**Results for scandium vacancies: maximum shift of a host atom, outward shift of the neighbours and density of states near the Fermi level**

This brief records the maximum shift of a host atom, outward shift of the neighbours and density of states near the Fermi level calculated for 7 scandium vacancies. All values came from PBEsol calculations run in GPAW.

| crystal | crystal structure | defect | max. shift of a host atom (Å) | mean outward shift of neighbours (Å) | DOS within 0.4 eV of the Fermi level (states/eV per atom) |
|---|---|---|---|---|---|
| YSc3B8 | P6/mmm | Sc vacancy, cell of 23 atoms | 0.041 | 0.02 | 0.3 |
| ScNbC2 | R-3m | Sc vacancy, +1% biaxial strain in the (0001) plane, cell of 27 atoms | 0.065 | 0.06 | 0.3 |
| ScAl2As3 | P-6m2 | Sc vacancy, cell of 23 atoms | 0.087 | 0.02 | 0.4 |
| ScHf2C3 | P-3m1 | Sc vacancy, cell of 23 atoms | 0.086 | 0.09 | 0.4 |
| ScNbSi4 | I4/mmm | Sc vacancy, cell of 23 atoms | 0.137 | -0.13 | 0.5 |
| ScHfSi | P6_3/mmc | Sc vacancy, cell of 35 atoms | 0.316 | -0.16 | 0.8 |
| Sc3In | Cu3Au type | Sc vacancy, cell of 31 atoms | 0.117 | -0.05 | 1.4 |

The maximum shift of a host atom was largest for the Sc vacancy in ScHfSi, with 0.316 Å, and smallest for the Sc vacancy in YSc3B8, with 0.041 Å. Where the maximum shift of a host atom was larger, the density of states near the Fermi level was usually higher too. An exception appeared between the Sc vacancy in ScNbSi4 and the Sc vacancy in Sc3In. The maximum shift of a host atom was 0.137 Å for the Sc vacancy in ScNbSi4 and 0.117 Å for the Sc vacancy in Sc3In, but the density of states near the Fermi level was 0.5 states/eV per atom and 1.4 states/eV per atom, so the density of states near the Fermi level of the Sc vacancy in ScNbSi4 was lower.